Results for point defects in crystals that contain oxygen: maximum atomic spin moment and gap between filled and empty levels

I used the unnamed code with HSE06 to calculate the maximum atomic spin moment and gap between filled and empty levels for 11 point defects in crystals that contain oxygen. The table gives the values I obtained. All structures were taken from an earlier relaxation with LDA.

\begin{tabular}{lrrrr}
\hline
crystal & crystal structure & defect & max. spin moment of an atom (μB) & gap between filled and empty levels (eV) \\
\hline
CrAuO2 & C2/m & Cr-on-Au antisite, cell of 32 atoms & 3.14 & 0.8 \\
KCoO2 & P4/nmm & Pb-doped, cell of 32 atoms & 2.77 & 1.5 \\
Ti2NbVO8 & Cm & Pb-doped, cell of 36 atoms & 1.29 & 1.4 \\
La3YO6 & Cm & La vacancy (site 2 of 3), cell of 29 atoms & 0.74 & 0.1 \\
La2O3 & C2/m & N-doped, −2.4\% biaxial strain in the (10-10) plane, cell of 40 atoms & 0.69 & 2.1 \\
Ba2ZrTiO6 & P4mm & Ti vacancy, cell of 39 atoms & 0.59 & 0.2 \\
AlInO3 & R3c & Al vacancy, cell of 39 atoms & 0.51 & 0.3 \\
BaTiO3 & Amm2 & Ti vacancy, +2.4\% biaxial strain in the (001) plane, cell of 29 atoms & 0.50 & 0.0 \\
BaSrTiSnO6 & Pmm2 & H interstitial, cell of 31 atoms & 0.49 & 0.9 \\
ScZnInO4 & R3m & Sc vacancy, cell of 27 atoms & 0.36 & 0.1 \\
YScAl2O6 & R3 & Ge-doped, cell of 40 atoms & 0.16 & 1.7 \\
\hline
\end{tabular}

As far as this table shows, the maximum atomic spin moment does not follow the gap between filled and empty levels in any obvious way. I found the largest gap between filled and empty levels for N-doped La2O3, at 2.1 eV, while the smallest belongs to the Ti vacancy in BaTiO3, at 0.0 eV.